## Calculated estimated Vickers hardness, maximum zone-centre phonon frequency without LO shift and density of crystals of four elements

Estimated Vickers hardness, maximum zone-centre phonon frequency without LO shift and density, calculated with LDA in VASP, for 9 crystals of four elements. Values are below.

```
crystal      structure  estimated Vickers hardness (GPa)  max. phonon at Γ, no LO shift (cm⁻¹)  density (g/cm³)
Ga3SbAsP          Imm2                               6.4                                338.68              5.3
Ga4Sb2AsP          I-4                               6.2                                348.24              5.4
Ga3SbAsP          P3m1                               6.2                                349.79              5.2
Al2In2SbAs3         Pm                               4.7                                355.86              5.0
Al2GaSbP2         P3m1                               5.7                                438.93              3.8
AlGa4As3P2         R3m                               7.3                                440.77              4.6
In2BAsP2          Imm2                               7.1                                708.25              5.1
B3SbAsP           Imm2                              18.1                                730.61              5.1
SiGeSnN4        P2_1/m                               9.3                                978.37              5.1
```

Trend: higher estimated Vickers hardness, higher maximum zone-centre phonon frequency without LO shift. It holds for most rows, not all. One case that does not fit: Ga3SbAsP (Imm2) against Al2In2SbAs3. The estimated Vickers hardness of Ga3SbAsP (Imm2) is higher (6.4 GPa against 4.7 GPa). Its maximum zone-centre phonon frequency without LO shift is lower (338.68 cm⁻¹ against 355.86 cm⁻¹).